The following 6 crystals of four elements are listed with their band gap and mean nearest-neighbour distance, as calculated with r2SCAN in the program VASP.

| crystal | structure | band gap (eV) | mean nearest-neighbour distance (Å) |
|---|---|---|---|
| Y3GaCu4O8 | C2/m | 1.704 | 1.9122 |
| Ba2ZnGe2O7 | P-42_1m | 3.724 | 1.9241 |
| La2YNbO7 | Ama2 | 3.422 | 2.1186 |
| Nb5MoB3C3 | P3m1 | 0.000 | 2.2078 |
| ZrHf3Nb2N6 | P-3m1 | 0.000 | 2.2280 |
| Ti2TaPd3Ge3 | Amm2 | 0.000 | 2.5519 |

A mean band gap of 2.950 eV is found for the 3 crystals that contain oxygen, against 0.000 eV for all other entries. There is a tendency for the mean nearest-neighbour distance to be smaller where the band gap is larger. Ba2ZnGe2O7 and Y3GaCu4O8 go against this tendency. The band gap of Ba2ZnGe2O7 is larger (3.724 eV against 1.704 eV), while its mean nearest-neighbour distance is larger: 1.9241 Å against 1.9122 Å.